For 13 crystals of three elements, bulk modulus and minimum direct gap were calculated with r2SCAN+D3(BJ) using the unnamed code. The results are tabulated below.

| crystal | bulk modulus (GPa) | minimum direct gap (eV) |
|---|---|---|
| SeCO (R3m) | 6.79 | 4.498 |
| BiTeS2 (C2) | 19.94 | 0.940 |
| CdHgCl4 (C2/m) | 22.34 | 3.077 |
| In2TeSe (R3m) | 23.97 | 0.588 |
| Al2TeSe (R3m) | 27.04 | 1.848 |
| Ga2TeSe (P-6m2) | 28.00 | 0.632 |
| Bi4TeSe5 (Cm) | 31.35 | 0.562 |
| W2TeS3 (Pmn2_1) | 54.51 | 1.415 |
| Zn3TeS2 (I-4m2) | 69.15 | 1.724 |
| Zn3CdS4 (P-43m) | 76.08 | 2.356 |
| WMoO4 (Cm) | 111.46 | 1.590 |
| MgTiO3 (R-3) | 183.83 | 4.096 |
| ScInN2 (R-3m) | 205.08 | 3.111 |

No clear link between the minimum direct gap and the bulk modulus appears here. The minimum direct gap ranges from 0.562 eV for Bi4TeSe5 to 4.498 eV for SeCO. The minimum direct gap of CdHgCl4 (3.077 eV) is close to that of ScInN2 (3.111 eV), yet their bulk modulus differs clearly, 22.34 GPa against 205.08 GPa.